The 12 crystals with the Heusler structure in the table were treated with PBEsol in the unnamed plane-wave code, and their electron–phonon coupling constant and mean nearest-neighbour distance are given as calculated.

```
crystal  electron–phonon coupling λ  mean nearest-neighbour distance (Å)
TiNbMo2                       0.647                               2.7371
ZrAlCu2                       0.385                               2.6724
Al2CoAg                       0.488                               2.5987
Al2RhRu                       0.113                               2.5719
Al2NiPt                       0.565                               2.5728
TiAlRu2                       0.488                               2.6091
Al2CoRu                       0.169                               2.5167
TiTaRu2                       0.792                               2.6804
Al2NiRu                       0.160                               2.5284
TiTaMo2                       0.694                               2.7397
Al2CoIr                       0.121                               2.5280
MgScAg2                       0.328                               2.8817
```

At the top of the mean nearest-neighbour distance scale stands MgScAg2 with 2.8817 Å, at the bottom Al2CoRu with 2.5167 Å. Ordered by electron–phonon coupling constant, the crystals fall roughly into the same order of mean nearest-neighbour distance. One departure from this trend concerns Al2NiPt and MgScAg2. Although the electron–phonon coupling constant of Al2NiPt is larger (0.565 versus 0.328), its mean nearest-neighbour distance is smaller (2.5728 Å versus 2.8817 Å).